For this report I calculated the net spin moments per atom of 17 crystals that contain platinum, using LDA in GPAW, and the results are gathered in the table below. Before these calculations, the structures were relaxed using a different method, PBEsol. Unlike the other columns, the mean atomic mass comes straight from the formula rather than from the calculations.

```
crystal,structure,mean atomic mass (u),net moment per atom (μB)
Co2PtMo,I4/mmm,102,0.0
Mn3Pt,P-4m2,90,0.0
VNi2PtSi4,Pm,59,0.0
Mn2GaPt,Pmmm,94,0.0
NiPtRh2,P3m1,115,0.2
Co3Pd3PtW,P-4m2,109,0.4
YFePt4,P-6m2,154,0.4
YFeNi2Pt2,Amm2,109,0.5
CoCuPdPt,Pmmm,106,0.6
FeNi9Pt2,P4/mmm,81,0.7
CoNiPt2,P3m1,127,0.8
Co4NiCu2Pt,P2/m,77,0.9
Fe3CoNi5Pt3,Pmm2,92,1.2
MnPtSb,P-43m,124,1.3
Fe2Co3Pt3,Fmmm,109,1.4
Fe2NiPt,P4/mmm,91,1.6
Fe3Pt,Cu3Au type,91,1.9
```

With nearly equal mean atomic mass, 90 u for Mn3Pt and 91 u for Fe3Pt, the two crystals still have a clearly different net spin moment per atom, 0.0 μB and 1.9 μB. No clear trend links the net spin moment per atom to the mean atomic mass in this set of results.